## The density, minimum optical phonon frequency and mean nearest-neighbour distance of crystals of four elements

Calculations with SevenNet-l3i5+D3(BJ) in SevenNet yield the density, minimum optical phonon frequency and mean nearest-neighbour distance of the 13 crystals of four elements in the table.

```
crystal                density (g/cm³)  min. optical phonon at Γ (cm⁻¹)  mean nearest-neighbour distance (Å)
CsNaH2O2 (Pm)                    2.919                           −220.4                                 1.50
Mg2TiGeO6 (Cc)                   3.609                             73.0                                 1.82
YSc2AlO6 (R32)                   4.197                           −212.8                                 1.94
Si2GePbO8 (C2)                   4.315                             66.2                                 1.69
Y2Sc3AlN6 (Cm)                   4.909                            −62.5                                 2.18
AlGaCu2O4 (P2/m)                 5.697                             20.9                                 1.88
Na2TaNbO6 (R3)                   5.712                             66.7                                 2.02
Na2La2Sn3O10 (I4/mmm)            5.774                            −97.1                                 2.10
AlInCu2O4 (Imm2)                 5.815                             42.0                                 1.90
Y6TaNbO14 (C2/m)                 5.834                            −77.5                                 2.10
ZrHfSe3S (Pm)                    6.218                             64.2                                 2.61
MgZnSn2O6 (Pmc2_1)               6.269                            −96.3                                 2.04
W2Mo2SeS7 (P3m1)                 6.741                             12.9                                 2.42
```

No evident pattern links the minimum optical phonon frequency to the mean nearest-neighbour distance among these crystals. Of the crystals listed, Mg2TiGeO6 has the highest minimum optical phonon frequency, at 73.0 cm⁻¹, and CsNaH2O2 the lowest minimum optical phonon frequency, at −220.4 cm⁻¹.

The table reports imaginary frequencies with a negative sign. Any such mode means that the structure, as given, is not stable.